## Computed maximum atomic spin moment and gap between filled and empty levels for hydrogen interstitials

For 6 hydrogen interstitials I ran PBE calculations in GPAW 26.7.0 to get the maximum atomic spin moment and gap between filled and empty levels. The values are in the table.

| crystal | crystal structure | defect | max. spin moment of an atom (μB) | gap between filled and empty levels (eV) |
|---|---|---|---|---|
| Sr2NiTeO6 | I4/m | H interstitial, cell of 31 atoms | 1.5 | 0.000 |
| Zr2HfTiO8 | I-42m | H interstitial, cell of 25 atoms | 0.5 | 0.000 |
| SiC7 | P-42m | H interstitial, +0.8% biaxial strain in the (001) plane, cell of 33 atoms | 0.2 | 0.234 |
| FeSi | P2_13 | H interstitial, cell of 33 atoms | 0.2 | 0.000 |
| Al2O3 | C2/m | H interstitial, cell of 31 atoms | 0.2 | 1.279 |
| NaH | I4/mmm | H interstitial, +1% biaxial strain in the (001) plane, cell of 33 atoms | 0.0 | 0.652 |

I see a tendency for the maximum atomic spin moment to be smaller where the gap between filled and empty levels is larger. The H interstitial in Al2O3 and the H interstitial in NaH do not fit the trend: gap between filled and empty levels 1.279 eV against 0.652 eV, yet maximum atomic spin moment 0.2 μB against 0.0 μB, so the maximum atomic spin moment of the H interstitial in Al2O3 is larger.